Table of gap between filled and empty levels and maximum shift of a host atom: point defects in crystals that contain oxygen

Here we compare 8 point defects in crystals that contain oxygen by their gap between filled and empty levels and maximum shift of a host atom. The values are not measured but calculated, with r2SCAN+rVV10 in the unnamed code.

\begin{tabular}{lrrrr}
\hline
crystal & crystal structure & defect & gap between filled and empty levels (eV) & max. shift of a host atom (Å) \\
\hline
MnNiHO3 & Cmc2\_1 & Ni vacancy, cell of 23 atoms & 0.00 & 0.5 \\
ScNbPb2O6 & Amm2 & Pb vacancy, cell of 29 atoms & 0.92 & 0.7 \\
CrFeO3 & R-3 & Cr vacancy, cell of 39 atoms & 0.24 & 0.2 \\
Mg6NiO8 & Fm-3m & Li interstitial, cell of 61 atoms & 0.65 & 0.3 \\
ScInSiGeO7 & P1 & Ge interstitial, cell of 34 atoms & 2.50 & 1.4 \\
MgO & rock salt & F interstitial, cell of 55 atoms & 2.26 & 0.8 \\
WO3 & P4/nmm & Cu interstitial, cell of 33 atoms & 0.00 & 0.1 \\
CoMoTeO6 & – & O vacancy (1-fold site), sheet, cell of 35 atoms & 1.06 & 3.2 \\
\hline
\end{tabular}

By and large, maximum shift of a host atom and gap between filled and empty levels rise together in this table, with a larger maximum shift of a host atom usually meaning a larger gap between filled and empty levels. An exception is the Ni vacancy in MnNiHO3: its maximum shift of a host atom is larger than that of the Cr vacancy in CrFeO3 (0.5 Å against 0.2 Å), yet its gap between filled and empty levels is smaller (0.00 eV against 0.24 eV).